Formation energy and volume per atom of crystals that contain nitrogen

The formation energy and volume per atom given here for 7 crystals that contain nitrogen were obtained by calculation, using MACE-MPA-0 as implemented in MACE 0.3.16.

| crystal | structure | formation energy (eV/atom) | volume per atom (Å³) |
|---|---|---|---|
| WMoN2 | R3 | -0.3036 | 9.93 |
| TiNbMo2N4 | Pmmm | -0.7583 | 10.32 |
| TiNbVN3 | I4mm | -1.2684 | 9.82 |
| Sc5In2N7 | C2/m | -1.3148 | 11.81 |
| ZrHfSiN4 | I2_12_12_1 | -1.3534 | 12.65 |
| Sc6AlBiN8 | Pmm2 | -1.4037 | 11.79 |
| La3YN4 | Pm-3m | -1.4167 | 17.80 |

Of all crystals in the table, La3YN4 has the largest volume per atom (17.80 Å³) and TiNbVN3 the smallest (9.82 Å³). In most cases, a crystal whose volume per atom is larger has a formation energy that is lower, although there are exceptions.

Compare WMoN2 with TiNbVN3. Although WMoN2 has the larger volume per atom (9.93 Å³, against 9.82 Å³ for TiNbVN3), its formation energy of -0.3036 eV/atom is higher than the -1.2684 eV/atom of TiNbVN3. WMoN2 and TiNbVN3 have nearly the same volume per atom (9.93 Å³ and 9.82 Å³), but clearly different values of the formation energy: -0.3036 eV/atom and -1.2684 eV/atom.